**Change in volume per atom and gap between filled and empty levels in vanadium-doped crystals that contain oxygen**

The following table gives change in volume per atom and gap between filled and empty levels for 10 vanadium-doped crystals that contain oxygen. Each value is a calculated one. The method is r2SCAN, and the program is VASP 6.6.1.

\begin{tabular}{lrrrr}
\hline
crystal & crystal structure & defect & change in volume (\%) & gap between filled and empty levels (eV) \\
\hline
Ba2ZrHfO6 & P4/mmm & V-doped, cell of 40 atoms & -1.560 & 1.02 \\
ZnSnO3 & R3c & V-doped, cell of 40 atoms & -1.509 & 0.00 \\
WMoO6 & P4mm & V-doped, cell of 32 atoms & -0.458 & 0.00 \\
TaNbO5 & Immm & V-doped, cell of 28 atoms & -1.972 & 1.80 \\
BaWO4 & I4\_1/a & V-doped, cell of 24 atoms & -0.639 & 0.15 \\
Ba2HfO4 & I4/mmm & V-doped, cell of 35 atoms & -1.807 & 1.09 \\
MgMoO4 & P2/c & V-doped, cell of 24 atoms & -1.186 & 0.00 \\
Ba2ZnWO6 & Fm-3m & V-doped, cell of 40 atoms & -1.233 & 0.00 \\
TiGeO4 & I4\_1/a & V-doped, cell of 24 atoms & -1.221 & 0.87 \\
Li2ZrTeO6 & R3 & V-doped, cell of 40 atoms & -0.762 & 0.00 \\
\hline
\end{tabular}

The gap between filled and empty levels tends to fall as the change in volume per atom rises. When the change in volume per atom is larger, the gap between filled and empty levels is mostly smaller. V-doped BaWO4 and V-doped ZnSnO3 go against this trend. V-doped BaWO4 has the larger change in volume per atom of the two, −0.639 % against −1.509 %. Yet its gap between filled and empty levels is larger: 0.15 eV against 0.00 eV.